Using GPAW at the PBEsol level, I obtained the maximum shift of a host atom and outward shift of the neighbours of 10 point defects in crystals that contain gallium, as listed below.

| crystal | crystal structure | defect | max. shift of a host atom (Å) | mean outward shift of neighbours (Å) |
|---|---|---|---|---|
| Ga2InAs3 | Pmm2 | As-on-In antisite, cell of 24 atoms | 0.03 | 0.0 |
| Hf6Ga2Fe | P-62m | Ga-on-Hf antisite (13-fold site), cell of 27 atoms | 0.06 | 0.0 |
| SrAlGa | P-6m2 | Sr vacancy, cell of 23 atoms | 0.12 | 0.0 |
| Ga3AlAs4 | Pm | Al-on-As antisite (site 6 of 8), cell of 32 atoms | 0.13 | 0.1 |
| Ga3Sb2As | Imm2 | As-on-Ga antisite (next to 2 As and 2 Sb), cell of 30 atoms | 0.22 | 0.1 |
| AlGa5As6 | P3m1 | Ga vacancy (site 2 of 5), cell of 35 atoms | 0.37 | -0.3 |
| CaGaGe | P6_3/mmc | Ge vacancy, cell of 35 atoms | 0.40 | -0.3 |
| Ga6SbAs5 | P3m1 | As vacancy (site 5 of 5), cell of 35 atoms | 0.41 | -0.4 |
| Al4GaAs5 | Imm2 | As vacancy (next to 4 Al), cell of 29 atoms | 0.42 | -0.3 |
| GaTe | – | Ga vacancy, sheet, cell of 35 atoms | 1.61 | -0.7 |

The maximum shift of a host atom and the outward shift of the neighbours tend to move in opposite directions: where the maximum shift of a host atom is larger, the outward shift of the neighbours is mostly smaller. One counterexample is the Al-on-As antisite in Ga3AlAs4 compared with the As-on-In antisite in Ga2InAs3. Its maximum shift of a host atom is larger (0.13 Å versus 0.03 Å), while its outward shift of the neighbours is larger (0.1 Å versus 0.0 Å). I find the largest maximum shift of a host atom for the Ga vacancy in GaTe (1.61 Å) and the smallest for the As-on-In antisite in Ga2InAs3 (0.03 Å).